Calculated density and volume per atom for crystals of space group R-3m that contain phosphorus

The table lists the density and volume per atom of 9 crystals of space group R-3m that contain phosphorus, calculated with PBE in the unnamed plane-wave code. Mean atomic masses are taken from the formulae, not from the calculations.

```
crystal   density (g/cm³)  mean atomic mass (u)  volume per atom (Å³)
SnP2                4.233                  60.2                 23.62
Ga3P                5.439                  60.0                 18.33
InP2                4.185                  58.9                 23.38
As3P2               5.237                  57.3                 18.18
Al2Cd3P4            3.673                  57.2                 25.88
RbP3                1.944                  44.6                 38.10
RbNaP3              2.506                  40.3                 26.69
Sc4BP3              3.305                  35.4                 17.81
KP3                 1.602                  33.0                 34.22
```

The volume per atom of RbP3 is the largest in the table, at 38.10 Å³, and that of Sc4BP3 the smallest, at 17.81 Å³. As a tendency, a higher density goes with a smaller volume per atom. For SnP2 and Sc4BP3 the order is different: SnP2 has the higher density (4.233 g/cm³ versus 3.305 g/cm³), while its volume per atom (23.62 Å³) is larger than that of Sc4BP3 (17.81 Å³). Density equals mean atomic mass over volume per atom. SnP2 has more room per atom than Sc4BP3, but its atoms average 60.2 u against 35.4 u, which is enough to make it the denser of the two.